## Electron affinity, minimum direct gap and ionisation energy across a set of films that contain tellurium

Below are the electron affinity, minimum direct gap and ionisation energy of 11 films that contain tellurium. All values come from calculations with WC in SIESTA 5.4.2. All calculations start from structures previously relaxed with PBEsol.

| crystal | crystal structure | film | electron affinity (eV) | minimum direct gap (eV) | ionisation energy (eV) |
|---|---|---|---|---|---|
| InTe(101) | I4/mcm | 8.1 Å | 3.99 | 0.536 | 4.16 |
| SnPb4TeSe4(11-20) | R3m | 6.5 Å | 4.02 | 0.578 | 4.47 |
| In2TeC(11-20) | R3m | 7.9 Å | 4.05 | 0.793 | 4.78 |
| Al2TeC(11-20) | R3m | 7.2 Å | 3.82 | 0.848 | 4.57 |
| ZnHg3Te2Se2(010) | Cm | 8.7 Å | 4.04 | 1.090 | 5.13 |
| Ga4TeSe5(010) | – | 12 Å, Te at the surface | 3.86 | 1.304 | 4.98 |
| GaCuTe2(110) | I-42d | 4.2 Å | 3.61 | 1.484 | 4.92 |
| CdHgTeS(11-20) | P3m1 | 6.5 Å | 3.65 | 1.715 | 5.37 |
| Cd3Te2Se(100) | Imm2 | 4.5 Å | 3.28 | 2.253 | 5.53 |
| MgCdTe2(11-20) | P3m1 | 9.2 Å | 3.35 | 2.265 | 5.62 |
| ZnCd2Te2Se(11-20) | P3m1 | 4.4 Å | 3.17 | 2.304 | 5.47 |

Taken over the whole table, a higher ionisation energy is mostly found together with a larger minimum direct gap. An exception is GaCuTe2(110) against ZnHg3Te2Se2(010): GaCuTe2(110) has the larger minimum direct gap of the two (1.484 eV against 1.090 eV), yet its ionisation energy of 4.92 eV is lower than that of ZnHg3Te2Se2(010) (5.13 eV). On average, the ionisation energy is 5.50 eV for the 4 crystals that contain cadmium and 4.72 eV for the rest.